**Calculated density of states near the Fermi level and maximum atomic spin moment for point defects in crystals that contain iron**

In this example, the unnamed code and HSE06 were used to calculate the density of states near the Fermi level and maximum atomic spin moment for 8 point defects in crystals that contain iron, and the results are collected in the table below. For the geometry, the structures were taken as relaxed earlier with r2SCAN.

\begin{tabular}{lrrrr}
\hline
crystal & crystal structure & defect & DOS within 0.4 eV of the Fermi level (states/eV per atom) & max. spin moment of an atom (μB) \\
\hline
Fe2B & I4/mcm & Al-doped, cell of 24 atoms & 0.296 & 2.9 \\
Ba3FeBi2O9 & P-3m1 & O vacancy (next to 1 Fe), cell of 29 atoms & 0.026 & 4.0 \\
Fe & fcc & Al-doped, cell of 27 atoms & 0.554 & 3.1 \\
Fe6Ge2B & P-62m & Pb-doped, cell of 27 atoms & 0.361 & 3.0 \\
Sr2Fe2Se2OF2 & I4/mmm & Fe interstitial, cell of 37 atoms & 0.006 & 3.5 \\
GaFe3 & P6\_3/mmc & close pair of Ni dopants, cell of 24 atoms & 0.310 & 3.1 \\
FeCo2Si & Heusler & Sb-doped, cell of 32 atoms & 0.114 & 3.3 \\
FeNi3 & Cu3Au type & Na-doped, cell of 32 atoms & 0.180 & 3.5 \\
\hline
\end{tabular}

As a general pattern, the density of states near the Fermi level tends to be lower where the maximum atomic spin moment is larger. Some crystals may not follow it. Not every pair follows it. Compare Al-doped Fe and Al-doped Fe2B: the maximum atomic spin moment of Al-doped Fe is 3.1 μB, that of Al-doped Fe2B is 2.9 μB, but for the density of states near the Fermi level we find 0.554 states/eV per atom for Al-doped Fe and 0.296 states/eV per atom for Al-doped Fe2B, so the density of states near the Fermi level of Al-doped Fe is higher. The highest density of states near the Fermi level belongs to Al-doped Fe, at 0.554 states/eV per atom. At the other end sits the Fe interstitial in Sr2Fe2Se2OF2, whose density of states near the Fermi level of 0.006 states/eV per atom is the lowest in the table.